Using SCAN as implemented in VASP 6.6.1, we obtain the densities of states near the Fermi level of 18 crystals that contain antimony, shown in the table. All crystal structures are relaxed beforehand with PBEsol. Unlike the other columns, the mean atomic mass comes directly from the formula rather than from the calculations.

\begin{tabular}{lrrr}
\hline
crystal & structure & DOS within 0.2 eV of the Fermi level (states/eV per atom) & mean atomic mass (u) \\
\hline
In2SbP & P3m1 & 0.04 & 96 \\
Ag3Sb & Pmmn & 0.20 & 111 \\
SbO2 & rutile & 0.30 & 51 \\
CoSb2 & Pnnm & 0.28 & 101 \\
Ga3Sb2AsN2 & Cm & 0.20 & 69 \\
Pb5Sb & R32 & 0.46 & 193 \\
AlGaAuSb3 & Imm2 & 0.36 & 110 \\
In4Sb3As & P3m1 & 0.03 & 112 \\
CsKCa2Sb2 & Pmmm & 0.24 & 83 \\
TlGe2SbN4 & I-4 & 0.38 & 66 \\
Ga3BSb4 & R3m & 0.04 & 88 \\
Cs4Sb3Br3 & Cm & 0.54 & 114 \\
Co3Ni3Sb2 & P4mm & 0.84 & 75 \\
CrSb & NiAs type & 0.43 & 87 \\
Ru3Sb & Pmmn & 0.89 & 106 \\
InBSbP & Pmm2 & 0.41 & 70 \\
AlBSbAs & Pmm2 & 0.04 & 59 \\
Cr3WSb4 & P2/m & 0.54 & 103 \\
\hline
\end{tabular}

Of all crystals listed, Ru3Sb shows the highest density of states near the Fermi level, at 0.89 states/eV per atom, while In4Sb3As shows the lowest, at 0.03 states/eV per atom. Knowing the mean atomic mass of a crystal here says little about its density of states near the Fermi level. The mean density of states near the Fermi level is 0.09 states/eV per atom among the 3 crystals that contain arsenic and 0.40 states/eV per atom among the others.